**Minimum direct gaps across crystals that contain lithium**

For 11 crystals that contain lithium, the table gives the minimum direct gaps as calculated with MS2 in GPAW 26.7.0. All crystal structures had been relaxed with another method, PBE, before these runs. Mean atomic mass is fixed by the formula and is not a result of the calculations.

| crystal | structure | mean atomic mass (u) | minimum direct gap (eV) |
|---|---|---|---|
| LiGaSe2 | R3m | 59 | 0.34 |
| KLiHI | P4mm | 43 | 4.39 |
| LiInO2 | R-3m | 38 | 2.57 |
| Li2TaNbO6 | P4/m | 38 | 2.64 |
| LiIO4 | I4_1/a | 33 | 3.00 |
| Li6Br3N | C2/m | 30 | 2.78 |
| Li6Br3N | Fm-3m | 30 | 2.77 |
| Li6Br3N | I4/m | 30 | 2.83 |
| LiZnN | half-Heusler | 29 | 0.47 |
| LiGaO2 | P4/mmm | 27 | 0.98 |
| LiGaO2 | Pna2_1 | 27 | 3.46 |

KLiHI tops the table in minimum direct gap with 4.39 eV, while LiGaSe2 is at the bottom with 0.34 eV. No clear trend connects mean atomic mass with minimum direct gap in this table. The minimum direct gap averages 1.59 eV among the 3 crystals that contain gallium and 2.68 eV among the rest.